I used VASP with LAK to calculate the density, density of states near the Fermi level and mean nearest-neighbour distance for 8 crystals that contain oxygen. The table gives the values I obtained. The mean atomic mass follows from the formula of each crystal and was not obtained from the calculations.

```
crystal	structure	density (g/cm³)	DOS within 0.2 eV of the Fermi level (states/eV per atom)	mean nearest-neighbour distance (Å)	mean atomic mass (u)
ReWO6	P4/mmm	7.05	0.2	1.8906	58.3
ReO3	ReO3 type	7.18	0.2	1.8921	58.6
AlGaO3	cubic perovskite	4.94	0.4	1.9758	28.9
NbPb2O4	I4/mmm	8.61	0.4	2.1750	81.6
CuO	P4_2/mmc	5.86	0.5	1.9632	39.8
FeO	rock salt	5.98	0.6	2.1529	35.9
Mo2As2O	R-3m	5.72	0.7	2.1380	71.5
ZrNbO4	R-3m	6.18	1.1	2.2049	41.4
```

In general I found that a larger mean nearest-neighbour distance goes together with a higher density of states near the Fermi level, but not in every case. For NbPb2O4 and Mo2As2O, the relation is reversed. The mean nearest-neighbour distance of NbPb2O4 is larger (2.1750 Å against 2.1380 Å), but its density of states near the Fermi level is lower (0.4 states/eV per atom against 0.7 states/eV per atom).